Using VASP 6.6.1 at the HSEsol level, we obtain the electron affinity, band gap and ionisation energy of 6 films that contain lead, listed in the table. Before these calculations, we relax the crystal structures with r2SCAN.

\begin{tabular}{lrrrrr}
\hline
crystal & crystal structure & film & electron affinity (eV) & band gap (eV) & ionisation energy (eV) \\
\hline
PbO2(110) & rutile & 10.6 Å & 7.4 & 0.646 & 8.1 \\
LiGaPb2O6(10-10) & P-31m & 4.7 Å & 5.6 & 1.383 & 7.0 \\
RbPb2AsBr2(11-20) & P-6m2 & 6.4 Å & 3.8 & 1.067 & 4.9 \\
Cd2Pb3Se5(010) & C2/m & 9.0 Å & 3.6 & 1.641 & 5.2 \\
Pb2TeS(11-20) & R-3m & 8.9 Å & 3.4 & 1.683 & 5.1 \\
Pb5Se2S3(010) & Immm & 12.2 Å & 3.2 & 1.738 & 4.9 \\
\hline
\end{tabular}

PbO2(110) gives the largest electron affinity, 7.4 eV. At the other end, Pb5Se2S3(010) gives 3.2 eV. The table shows a tendency for the electron affinity to decrease as the band gap increases. A comparison of LiGaPb2O6(10-10) and RbPb2AsBr2(11-20) runs against this tendency. LiGaPb2O6(10-10) has the larger band gap of the two (1.383 eV against 1.067 eV), while its electron affinity (5.6 eV) is larger than that of RbPb2AsBr2(11-20) (3.8 eV).